The table below lists the ionisation energy, band gap and electron affinity of 6 films that contain selenium, all calculated with PBE+D3(BJ) in CP2K. Keep in mind that the geometries come from an earlier relaxation with PBEsol.

```
crystal           crystal structure    film  ionisation energy (eV)  band gap (eV)  electron affinity (eV)
Cd2HgSeS2(11-20)               P3m1   4.2 Å                   5.721           1.82                    3.90
Zn2SeS(010)                  Pmc2_1  13.4 Å                   5.636           1.77                    3.87
Zn2HgSe3(100)                  Imm2   8.2 Å                   5.530           1.34                    4.19
AlCuSe2(110)                  I-42d   7.9 Å                   5.343           1.32                    4.03
Bi2SeO2(101)                 I4/mmm   7.4 Å                   4.746           1.70                    3.05
Hg5Te4Se(010)                    Cm   9.1 Å                   4.694           0.75                    3.95
```

Reading down the band gap column, Cd2HgSeS2(11-20) has the largest value at 1.82 eV, and Hg5Te4Se(010) has the smallest at 0.75 eV. In most rows, the band gap is larger when the ionisation energy is higher. This is a tendency rather than a strict rule. Compare Zn2HgSe3(100) and Bi2SeO2(101). Zn2HgSe3(100) has the higher ionisation energy, 5.530 eV against 4.746 eV. But its band gap, 1.34 eV, is smaller than the 1.70 eV of Bi2SeO2(101).